**Band gap and effective electron mass computed for crystals that contain magnesium**

Here are 19 crystals that contain magnesium with their band gap and effective electron mass. The values were calculated with LDA, using CP2K. For the crystal structures, a relaxation with another method, PBE, was done first. The mean atomic mass column did not need any calculation, since it comes straight from the chemical formula.

| crystal | structure | band gap (eV) | electron mass (mₑ) | mean atomic mass (u) |
|---|---|---|---|---|
| MgZn4Se4S | R3m | 1.087 | 0.10 | 63.4 |
| MgZn2CdO4 | P3m1 | 0.310 | 0.11 | 41.4 |
| Mg2ZnTe2S | P3m1 | 0.350 | 0.12 | 66.9 |
| MgZn2CdO4 | Pm | 0.569 | 0.14 | 41.4 |
| MgZnCdO3 | Cm | 0.612 | 0.15 | 41.7 |
| MgZnCdO3 | P3m1 | 0.809 | 0.18 | 41.7 |
| Mg8TeSe3S4 | P3m1 | 0.909 | 0.20 | 42.9 |
| Mg2SnS4 | Pnma | 1.816 | 0.24 | 42.2 |
| Mg3CdO4 | P2/m | 1.565 | 0.25 | 31.2 |
| Mg2AlGaIn2O8 | Pm | 1.964 | 0.25 | 35.9 |
| MgGeO3 | C2/m | 1.892 | 0.28 | 29.0 |
| Mg3Zn2O5 | R-3m | 2.061 | 0.29 | 28.4 |
| Mg2SiGeN4 | Pc | 3.234 | 0.30 | 25.7 |
| Mg2Al3GaO8 | C2/m | 3.624 | 0.33 | 23.4 |
| MgZnSi2N4 | P2_1 | 3.554 | 0.36 | 25.2 |
| MgSiO3 | C2/m | 4.315 | 0.41 | 20.1 |
| Mg3CdGe4O8 | Pm | 1.252 | 0.68 | 37.7 |
| MgTiO3 | I4/mcm | 1.990 | 0.75 | 24.0 |
| K2MgCrF6 | I4/mmm | 0.950 | 2.58 | 26.8 |

The effective electron mass ranges from 0.10 mₑ for MgZn4Se4S up to 2.58 mₑ for K2MgCrF6. On the whole, the effective electron mass goes down as the mean atomic mass goes up: where the mean atomic mass is higher, the effective electron mass is mostly smaller. The tendency does not hold for Mg8TeSe3S4 and MgZn2CdO4 (P3m1). Although Mg8TeSe3S4 has a higher mean atomic mass (42.9 u against 41.4 u), its effective electron mass (0.20 mₑ) is larger than that of MgZn2CdO4 (P3m1) (0.11 mₑ). Expect LDA band gaps to be smaller than what is measured, as is usually the case.